### Crystals that contain aluminium, calculated effective hole mass and band gap

The table lists effective hole mass and band gap for 8 crystals that contain aluminium, calculated with PBEsol+SOC in GPAW. All structures had been relaxed with PBEsol before these calculations. Mean atomic mass is not a calculated result. It follows from the formula.

```
crystal            hole mass (mₑ)  band gap (eV)  mean atomic mass (u)
GaAlN2 (R3m)                 0.51          2.745                    31
Sc2AlInN4 (I-4m2)            0.65          1.331                    36
GaAlP2 (R3m)                 0.28          1.430                    40
Al3As2P (Imm2)               0.27          1.243                    44
Al3GaAs2P2 (Pm)              0.25          1.148                    45
AlBAs2 (P-4m2)               0.21          0.453                    47
AlGa5As2P4 (Cm)              0.19          1.298                    54
Al2InSb3 (P3m1)              0.07          0.386                    89
```

Effective hole mass spans from 0.07 mₑ for Al2InSb3 to 0.65 mₑ for Sc2AlInN4. Effective hole mass tends to be smaller where mean atomic mass is higher. One exception: the mean atomic mass of Sc2AlInN4 is higher than that of GaAlN2, 36 u against 31 u, yet its effective hole mass, 0.65 mₑ, is larger than 0.51 mₑ.